The table lists the band gaps of 14 crystals that contain lithium, calculated with MS2 in VASP 6.6.1. All structures used here had been relaxed beforehand with PBEsol. The mean atomic mass followed from the formula and was not part of the calculated results.

```json
[
  {"crystal": "Na3Li2F5", "structure": "R-3m", "band gap (eV)": 7.306, "mean atomic mass (u)": 17.78},
  {"crystal": "KLi4NbO5", "structure": "P-1", "band gap (eV)": 4.316, "mean atomic mass (u)": 21.80},
  {"crystal": "LiGaO2", "structure": "P4/mmm", "band gap (eV)": 1.345, "mean atomic mass (u)": 27.17},
  {"crystal": "LiGaO2", "structure": "Fd-3m", "band gap (eV)": 4.247, "mean atomic mass (u)": 27.17},
  {"crystal": "KLi4TaO5", "structure": "P-1", "band gap (eV)": 4.854, "mean atomic mass (u)": 29.80},
  {"crystal": "Li2TaNbO6", "structure": "R3", "band gap (eV)": 3.706, "mean atomic mass (u)": 38.37},
  {"crystal": "LiGa2CuS4", "structure": "Ama2", "band gap (eV)": 0.873, "mean atomic mass (u)": 42.27},
  {"crystal": "LiGa2CuS4", "structure": "I-4", "band gap (eV)": 2.014, "mean atomic mass (u)": 42.27},
  {"crystal": "LiAg", "structure": "CsCl type", "band gap (eV)": 0.000, "mean atomic mass (u)": 57.41},
  {"crystal": "LiAg2P", "structure": "Heusler", "band gap (eV)": 0.000, "mean atomic mass (u)": 63.41},
  {"crystal": "LiAg2As", "structure": "Heusler", "band gap (eV)": 0.000, "mean atomic mass (u)": 74.40},
  {"crystal": "NaLiFe2Bi2", "structure": "P4mm", "band gap (eV)": 0.000, "mean atomic mass (u)": 93.26},
  {"crystal": "LiSbTe2", "structure": "R-3m", "band gap (eV)": 0.771, "mean atomic mass (u)": 95.97},
  {"crystal": "LiLa3In4", "structure": "I4mm", "band gap (eV)": 0.000, "mean atomic mass (u)": 110.37}
]
```

- The mean band gap was 0.000 eV for the 3 crystals that contain silver, and 2.676 eV for the rest.
- Mean atomic mass and band gap tended to move in opposite directions: where the mean atomic mass was higher, the band gap was mostly smaller.
- LiSbTe2 and LiAg did not follow this tendency. LiSbTe2 had the higher mean atomic mass of the two (95.97 u against 57.41 u), but its band gap of 0.771 eV was larger than the 0.000 eV of LiAg.